Calculated formation energy, volume per atom and density of states near the Fermi level of crystals that contain hafnium

In the table, 14 crystals that contain hafnium are given with their formation energy, volume per atom and density of states near the Fermi level, which were obtained from PBEsol calculations in VASP 6.6.1.

| crystal | formation energy (eV/atom) | volume per atom (Å³) | DOS within 0.2 eV of the Fermi level (states/eV per atom) |
|---|---|---|---|
| HfSnTe4 (P-4m2) | -0.2720 | 30.48 | 0.526 |
| HfTiCuBi3 (Pmm2) | -0.0920 | 21.88 | 0.707 |
| Hf3Ta2 (P3m1) | 0.2050 | 19.94 | 1.352 |
| Hf2W (Cmmm) | 0.1566 | 18.94 | 1.314 |
| HfAgGe (I4/mmm) | -0.4434 | 17.56 | 0.254 |
| Hf2P (P-62m) | -1.0095 | 17.36 | 0.654 |
| HfRu2W (Pmmm) | -0.1688 | 15.55 | 0.990 |
| HfNbAlC (P-3m1) | -0.6636 | 15.28 | 0.314 |
| Zr2Hf3B4N (R3m) | -0.7669 | 13.41 | 0.363 |
| KLaHfNbO6 (F-43m) | -3.0594 | 13.22 | 0.251 |
| HfCdCu2O4 (I4mm) | -1.2622 | 11.88 | 0.266 |
| Hf2AlC3 (P-3m1) | -0.4342 | 11.47 | 0.446 |
| HfVN2 (R-3m) | -1.5546 | 9.94 | 0.462 |
| HfTiVN3 (I4mm) | -1.6758 | 9.90 | 0.512 |

Of all crystals in the table, HfTiVN3 has the smallest volume per atom (9.90 Å³) and HfSnTe4 the largest (30.48 Å³). A tendency can be seen for the volume per atom to be larger in crystals whose formation energy is higher. This does not hold for every pair. Hf2AlC3 has a higher formation energy than Hf2P (-0.4342 eV/atom against -1.0095 eV/atom), but a smaller volume per atom (11.47 Å³ against 17.36 Å³). Among the listed crystals, 3 contain nitrogen. Their mean volume per atom is 11.08 Å³, against 17.60 Å³ for the others. Whether every one of these crystals can actually be made is not shown by such calculations, and some are known only on paper.